**Crystals of three elements and their calculated effective electron mass and band gap**

Let's start with the table. It holds the effective electron mass and band gap of 8 crystals of three elements, all computed with PBEsol+U in SIESTA 5.4.2. We took the structures as relaxed with r2SCAN and did not relax them again.

| crystal | structure | electron mass (mₑ) | band gap (eV) |
|---|---|---|---|
| CsNiF3 | cubic perovskite | 2.38 | 3.82 |
| CaMoO4 | I4_1/amd | 1.12 | 3.69 |
| CaCrO4 | I4_1/amd | 1.36 | 2.37 |
| Sr3Mn2O8 | R-3m | 1.63 | 1.58 |
| Ca3Mn2O8 | R-3m | 1.53 | 1.43 |
| HfTiS4 | P2_1/m | 0.43 | 0.81 |
| CoRh2O4 | spinel | 0.46 | 0.73 |
| HfTiSe4 | P2_1/m | 0.40 | 0.63 |

Of all the crystals here, CsNiF3 has the largest effective electron mass, at 2.38 mₑ, and HfTiSe4 has the smallest, at 0.40 mₑ. In general, a larger effective electron mass comes with a larger band gap in this table, with some exceptions. One pair that breaks the pattern is Sr3Mn2O8 and CaMoO4. The effective electron mass of Sr3Mn2O8 is 1.63 mₑ and that of CaMoO4 is 1.12 mₑ, yet the band gap of Sr3Mn2O8, 1.58 eV, is smaller than the 3.69 eV of CaMoO4.